Debye temperature, minimum optical phonon frequency and estimated Vickers hardness for a set of crystals of space group P-43m

Listed here are 13 crystals of space group P-43m with their Debye temperature, minimum optical phonon frequency and estimated Vickers hardness, all calculated at the MACE-MPA-0 level using MACE.

| crystal | elastic Debye temperature (K) | min. optical phonon at Γ (cm⁻¹) | estimated Vickers hardness (GPa) |
|---|---|---|---|
| Si7Ge | 505.9 | 130.21 | 7.17 |
| InB3P4 | 456.8 | 133.18 | 6.48 |
| SiGe7 | 347.3 | 81.07 | 6.53 |
| Al4SbAs3 | 322.9 | 86.99 | 4.60 |
| Al4Sb3P | 302.1 | 71.77 | 4.35 |
| GaIn3P4 | 301.8 | 69.90 | 4.73 |
| Ge7C | 285.0 | 84.67 | 4.38 |
| Ge7Sn | 283.4 | 65.04 | 4.92 |
| Al4Sb3As | 280.6 | 70.63 | 4.03 |
| Ga4Sb3P | 257.3 | 59.96 | 4.23 |
| GaIn3As4 | 228.2 | 54.33 | 3.45 |
| Si3Sn5 | 220.3 | 52.40 | 2.99 |
| In4Sb3P | 190.1 | 43.96 | 2.70 |

The highest minimum optical phonon frequency belongs to InB3P4 (133.18 cm⁻¹), the lowest minimum optical phonon frequency to In4Sb3P (43.96 cm⁻¹). On the whole, the minimum optical phonon frequency is higher where the Debye temperature is higher. Not every pair fits. Al4Sb3P has a Debye temperature of 302.1 K and Ge7C one of 285.0 K, yet the minimum optical phonon frequency of Al4Sb3P (71.77 cm⁻¹) is lower than that of Ge7C (84.67 cm⁻¹). Down the group the minimum optical phonon frequency drops steadily: Al4Sb3P 71.77 cm⁻¹, Ga4Sb3P 59.96 cm⁻¹, In4Sb3P 43.96 cm⁻¹.